Iron-doped crystals, with calculated change in volume per atom and substitution energy

The table lists change in volume per atom and substitution energy for 9 iron-doped crystals. All values were calculated with PET-OMat-S in UPET.

```
crystal	crystal structure	defect	change in volume (%)	substitution energy (eV)
Mg2SiGeN4	P2_1	Fe-doped, cell of 32 atoms	1.77	4.712
Al4CuIr	R-3m	Fe-doped, cell of 24 atoms	-1.17	1.911
Al3Ni2	P-3m1	Fe-doped, cell of 45 atoms	0.13	1.060
BaIn9Ir2	P6/mmm	Fe-doped, cell of 24 atoms	-1.22	0.912
Au5Sn	R32	Fe-doped, cell of 24 atoms	-1.08	0.796
CoPdIr2Si8	Cmmm	Fe-doped, cell of 24 atoms	-2.19	0.480
Au	fcc	Fe-doped, cell of 27 atoms	-0.87	0.475
TaCo2	cubic Laves	Fe-doped, cell of 24 atoms	0.31	0.061
CoCuSi4	R-3m	Fe-doped, cell of 24 atoms	-0.40	0.048
```

In this table, substitution energy and change in volume per atom show no clear relation. Split the table by whether the crystals contain cobalt. The 3 that do have a mean substitution energy of 0.196 eV. The others average 1.644 eV. The substitution energy of Fe-doped Mg2SiGeN4 is 4.712 eV, the highest here. The substitution energy of Fe-doped CoCuSi4 is 0.048 eV, the lowest here.

The defects are neutral. Their energies are for atoms exchanged with the pure elements.